### Calculated change in volume per atom and density of states near the Fermi level of point defects in crystals that contain platinum

We calculated the change in volume per atom and density of states near the Fermi level of 8 point defects in crystals that contain platinum with PBE, using VASP, and collect the results in the table below.

| crystal | crystal structure | defect | change in volume (%) | DOS within 0.4 eV of the Fermi level (states/eV per atom) |
|---|---|---|---|---|
| Hg4Pt | Im-3m | 12.5% Mg | −1.8 | 0.2 |
| PtBi2 | P31m | Sb-doped, cell of 27 atoms | −0.6 | 0.4 |
| Ni3PtSi4 | P4mm | 16.7% Co | −0.8 | 0.2 |
| PtIr6 | R-3m | 16.7% In | 5.1 | 1.0 |
| Pt3Ru5 | Pmm2 | 16.7% Au | 0.9 | 1.2 |
| Ni3PtSi2Ge2 | P4mm | 25% Al, −1% biaxial strain in the (001) plane | 0.5 | 0.3 |
| PdPtSi2 | Pmn2_1 | 6.25% Sb | 2.5 | 0.3 |
| PtSb | NiAs type | Ga-doped, cell of 32 atoms | 0.8 | 0.5 |

For the majority of entries, a crystal whose density of states near the Fermi level is higher than that of another also has a larger change in volume per atom. This trend is not without exceptions. Ga-doped PtSb has a higher density of states near the Fermi level than PdPtSi2 with 6.25% Sb (0.5 states/eV per atom against 0.3 states/eV per atom), yet its change in volume per atom is smaller (0.8 % against 2.5 %). Among the crystals considered, PtIr6 with 16.7% In has the largest change in volume per atom (5.1 %), whereas Hg4Pt with 12.5% Mg has the smallest change in volume per atom (−1.8 %).